## Crystals of space group Pmm2: calculated band gap, lattice parameter c and mean nearest-neighbour distance

The table gives the band gap, lattice parameter c and mean nearest-neighbour distance of 6 crystals of space group Pmm2, all of which I computed at the rSCAN level using GPAW 26.7.0.

```
crystal,band gap (eV),c (Å),mean nearest-neighbour distance (Å)
ScCuTeS,0.000,4.5042,2.46
GaB5As6,0.557,4.9435,2.10
Si7Ge,0.720,5.4600,2.36
AlInAsP,1.490,5.7848,2.45
AlGaAsP,1.600,5.5704,2.40
Al5GaAs6,1.772,5.6733,2.46
```

Crystals with a larger band gap tend to have a larger lattice parameter c as well. An exception is found for AlGaAsP and AlInAsP: the band gap of AlGaAsP is larger (1.600 eV against 1.490 eV), yet its lattice parameter c is smaller (5.5704 Å against 5.7848 Å).